This table collects calculated volume per atom and shear modulus for 15 crystals of three elements. The method throughout is PBEsol, and the program is GPAW 26.7.0.

\begin{tabular}{lrr}
\hline
crystal & volume per atom (Å³) & shear modulus (GPa) \\
\hline
Ga2InCu (P4/mmm) & 17.43 & 4 \\
KNaI2 (R-3m) & 37.52 & 7 \\
Na4Br3Cl (Pm-3m) & 25.04 & 13 \\
Na2HCl (R-3m) & 18.15 & 14 \\
LaMg2Ag (Heusler) & 22.92 & 18 \\
BeHg3S4 (P-43m) & 22.14 & 22 \\
BaGeF6 (R-3m) & 13.84 & 26 \\
GaAlSb2 (R3m) & 28.84 & 30 \\
MgZnO2 (Pmn2\_1) & 11.86 & 43 \\
ScTaO4 (I-4m2) & 13.09 & 56 \\
Al2NiCu (P4/mmm) & 12.32 & 69 \\
TiTaAl6 (Cmmm) & 15.63 & 102 \\
Al3GaRu2 (C2) & 13.79 & 106 \\
SrSiO3 (cubic perovskite) & 9.84 & 160 \\
ScAlN2 (P4/mmm) & 9.94 & 180 \\
\hline
\end{tabular}

The highest shear modulus in the table belongs to ScAlN2 (180 GPa). The lowest shear modulus belongs to Ga2InCu (4 GPa). Broadly, the shear modulus moves against the volume per atom: a larger volume per atom mostly goes with a lower shear modulus.

Compare GaAlSb2 with Ga2InCu: the volume per atom of GaAlSb2 is larger (28.84 Å³ against 17.43 Å³), while its shear modulus is higher (30 GPa against 4 GPa). This runs against the tendency. The same departure from the tendency also appears for TiTaAl6 and MgZnO2: the volume per atom of TiTaAl6 is larger (15.63 Å³ versus 11.86 Å³), but its shear modulus is higher, at 102 GPa compared with 43 GPa. For the 5 crystals that contain aluminium, the mean shear modulus comes to 97 GPa. The remaining crystals give a mean of 36 GPa. BaGeF6 and Al3GaRu2 have nearly the same volume per atom (13.84 Å³ and 13.79 Å³), but clearly different shear moduli: 26 GPa and 106 GPa.